### Crystals that contain zirconium: formation energy and mean nearest-neighbour distance

Listed below are the formation energy and mean nearest-neighbour distance of 13 crystals that contain zirconium, as calculated with SevenNet-l3i5 in SevenNet. The mean atomic mass is not a result of the calculations. It follows directly from the chemical formula.

| crystal | structure | formation energy (eV/atom) | mean nearest-neighbour distance (Å) | mean atomic mass (u) |
|---|---|---|---|---|
| ZrHfC2 | P4/nmm | -0.9326 | 2.34 | 73.4 |
| ZrTiS4 | P2_1/m | -1.2984 | 2.50 | 44.6 |
| ZrHf3S8 | I-42m | -1.3314 | 2.56 | 73.6 |
| Zr3HfS8 | P1 | -1.4588 | 2.58 | 59.1 |
| ZrTiN2O | Cc | -1.9626 | 1.97 | 36.6 |
| ZrTi2Pb3O9 | P4/mmm | -2.3011 | 2.15 | 63.5 |
| ZrHf3Zn4O12 | R3 | -2.6031 | 2.01 | 54.0 |
| Zr2GeO6 | C222 | -2.6139 | 1.85 | 39.0 |
| Zr3GeO8 | Amm2 | -2.7810 | 1.98 | 39.5 |
| ZrTiSi2O8 | P-4m2 | -2.9361 | 1.68 | 26.9 |
| Sr2ZrTiO6 | P4mm | -3.1658 | 2.09 | 41.0 |
| BaSrZr2O6 | Imm2 | -3.2264 | 2.23 | 50.3 |
| ZrO2 | Pbcn | -3.2934 | 2.10 | 41.1 |

- Of all entries, Zr3HfS8 has the largest mean nearest-neighbour distance (2.58 Å) and ZrTiSi2O8 the smallest (1.68 Å).
- Across the table, a larger mean nearest-neighbour distance is mostly found in crystals whose mean atomic mass is higher.
- For ZrTi2Pb3O9 and ZrTiS4 the tendency is reversed: mean atomic mass 63.5 u against 44.6 u, mean nearest-neighbour distance 2.15 Å against 2.50 Å, so ZrTi2Pb3O9 has the higher mean atomic mass but the smaller mean nearest-neighbour distance.